For 15 crystals that contain titanium, the table gives the elastic constant C11 and maximum zone-centre phonon frequency without LO shift as calculated with MACE-MPA-0 in MACE 0.3.16.

| crystal | structure | C11 (GPa) | max. phonon at Γ, no LO shift (cm⁻¹) |
|---|---|---|---|
| CeTi2Si2Sb | P4mm | 105 | 285.4 |
| Ti4AlInC2 | P-6m2 | 260 | 545.6 |
| Ti2AlCuO6 | R3 | 334 | 674.4 |
| TiPd | CsCl type | 94 | 131.9 |
| Zr3TiSe8 | I-42m | 101 | 238.5 |
| TiZn2Pt | Heusler | 149 | 216.1 |
| TiFe3N | Pm-3m | 311 | 493.7 |
| TiNbRh4 | F-43m | 285 | 329.9 |
| HfTiS4 | P-4m2 | 119 | 328.9 |
| Ti4In2SiO | P-3m1 | 124 | 363.7 |
| Ti4NiRh5 | P4/mmm | 164 | 264.6 |
| Ti3SbO2 | P-3m1 | 242 | 353.8 |
| TiVSi | half-Heusler | 128 | 365.8 |
| Ti2MnFe | P4/mmm | 334 | 322.4 |
| LaYTi2O6 | P4/mmm | 354 | 638.2 |

Of the crystals listed, Ti2AlCuO6 has the highest maximum zone-centre phonon frequency without LO shift, at 674.4 cm⁻¹, and TiPd the lowest maximum zone-centre phonon frequency without LO shift, at 131.9 cm⁻¹. As a tendency, crystals whose maximum zone-centre phonon frequency without LO shift is higher also have a higher elastic constant C11. The tendency does not hold for TiVSi and Ti2MnFe: the maximum zone-centre phonon frequency without LO shift of TiVSi is higher (365.8 cm⁻¹ against 322.4 cm⁻¹), but its elastic constant C11, 128 GPa, is lower than that of Ti2MnFe, 334 GPa. TiNbRh4 and HfTiS4 have nearly the same maximum zone-centre phonon frequency without LO shift, 329.9 cm⁻¹ and 328.9 cm⁻¹, but clearly different values of elastic constant C11, 285 GPa and 119 GPa. A mean maximum zone-centre phonon frequency without LO shift of 507.5 cm⁻¹ holds for the 4 crystals that contain oxygen, and one of 320.3 cm⁻¹ for the others.